We report the distance to the site's neighbours and change in volume per atom of 14 point defects in crystals that contain silver, calculated at the MACE-MPA-0 level with MACE.

| crystal | crystal structure | defect | mean distance to neighbours (Å) | change in volume (%) |
|---|---|---|---|---|
| ZnAg2GeSe4 | I-4 | B-doped, cell of 40 atoms | 2.107 | −2.631 |
| TaCo2Ag | P4/mmm | 25% V | 2.662 | −0.842 |
| HfGa2Ag | P4/mmm | 12.5% Pt | 2.877 | −0.745 |
| Al5Ag | P2/m | Ti-doped, cell of 36 atoms | 2.827 | −0.642 |
| TiAg | P4/nmm | Mn-doped, cell of 32 atoms | 2.867 | −0.612 |
| CdAg | CsCl type | 6.25% Li | 2.909 | −0.284 |
| Ag | fcc | 12.5% Au | 2.940 | −0.244 |
| KAg2SbS4 | I-42m | Mn-doped, cell of 32 atoms | 2.428 | −0.174 |
| Ga2CuAgTe2Se2 | C2 | 10% Zn | 2.572 | −0.064 |
| Ni4CuAgSn2 | R-3m | 6.25% Co, +1.6% biaxial strain in the (0001) plane | 2.808 | −0.003 |
| SrAgN | P4_2/mmc | O-doped, cell of 24 atoms | 2.121 | 0.142 |
| AgSbTe2 | R-3m | Mg-doped, cell of 28 atoms | 2.984 | 1.088 |
| Ag3Sb | Pmm2 | 16.7% Mg | 3.055 | 1.232 |
| Ag5Pb2O6 | P-31m | Cl-doped, cell of 26 atoms | 2.794 | 6.664 |

No clear relationship between the distance to the site's neighbours and the change in volume per atom emerges from this table. Of the crystals considered, Ag3Sb with 16.7% Mg has the largest distance to the site's neighbours, at 3.055 Å, whereas B-doped ZnAg2GeSe4 has the smallest, at 2.107 Å. For Ti-doped Al5Ag and Cl-doped Ag5Pb2O6, the distance to the site's neighbours differs only slightly (2.827 Å versus 2.794 Å), while the change in volume per atom differs clearly (−0.642 % versus 6.664 %).